## Crystals of space group Cmmm that contain oxygen compared by net spin moment per atom outside the frozen 4f shells and band gap on the k-point mesh

Using VASP with PBE+U, net spin moment per atom outside the frozen 4f shells and band gap on the k-point mesh were calculated for 7 crystals of space group Cmmm that contain oxygen. The table gives the results. Zero stands for any gap under 0.1 eV. Unlike the other columns, the mean atomic mass needs no calculation, only the formula.

| crystal | mean atomic mass (u) | net moment per atom, without frozen 4f (μB) | gap on the k-point mesh (eV) |
|---|---|---|---|
| Sr2Er2Cr4O11 | 47 | 0.000 | 1.02 |
| Sr4Tm2Fe7O15 | 47 | 1.071 | 0.14 |
| BaTbMn2O6 | 50 | 0.700 | 0.00 |
| BaHoMn2O6 | 51 | 0.700 | 0.00 |
| Ba2ErNi4O8 | 54 | 0.467 | 0.00 |
| LiTb4CrO8 | 59 | 0.000 | 2.17 |
| NaTm4CrO8 | 63 | 0.000 | 2.38 |

Averaged over the 3 crystals that contain chromium, the band gap on the k-point mesh is 1.86 eV, against 0.04 eV for the rest. Broadly, where the band gap on the k-point mesh is larger, the net spin moment per atom outside the frozen 4f shells is smaller. Not every pair fits. Sr4Tm2Fe7O15 has 0.14 eV for the band gap on the k-point mesh and Ba2ErNi4O8 has 0.00 eV, but the net spin moment per atom outside the frozen 4f shells of Sr4Tm2Fe7O15 (1.071 μB) is larger than that of Ba2ErNi4O8 (0.467 μB). Calculations of this kind do not show whether all of these crystals can be made. Some exist only on paper.